## Table of Fermi velocity and volume per atom for elemental crystals

The following table gives the Fermi velocity and volume per atom for 10 elemental crystals. The values are results of PBEsol calculations run in Quantum ESPRESSO.

```
crystal        mean Fermi velocity (×10⁵ m/s)  volume per atom (Å³)
Fe (fcc)                                  3.8                  9.88
Ir (bcc)                                  4.2                 14.58
Nb (P6/mmm)                               4.7                 17.81
Ru (Fmm2)                                 5.9                 13.45
Mg (bcc)                                 11.3                 22.44
Hg (I4/mmm)                              11.6                 23.90
Al (P6_3/mmc)                            12.7                 16.23
Bi (fcc)                                 12.8                 30.17
Au (I4/mmm)                              13.7                 17.12
Sb (fcc)                                 14.0                 26.26
```

The largest volume per atom in the table belongs to Bi (30.17 Å³), whereas the smallest volume per atom is found for Fe (9.88 Å³). Crystals with a higher Fermi velocity tend to have a larger volume per atom as well, although the relation is not strict.

The trend does not hold for all pairs. The Fermi velocity of Au is higher than that of Hg (13.7 ×10⁵ m/s against 11.6 ×10⁵ m/s), but its volume per atom is smaller (17.12 Å³ against 23.90 Å³). The crystals Al and Bi have nearly the same Fermi velocity (12.7 ×10⁵ m/s and 12.8 ×10⁵ m/s) but clearly different values of volume per atom (16.23 Å³ and 30.17 Å³).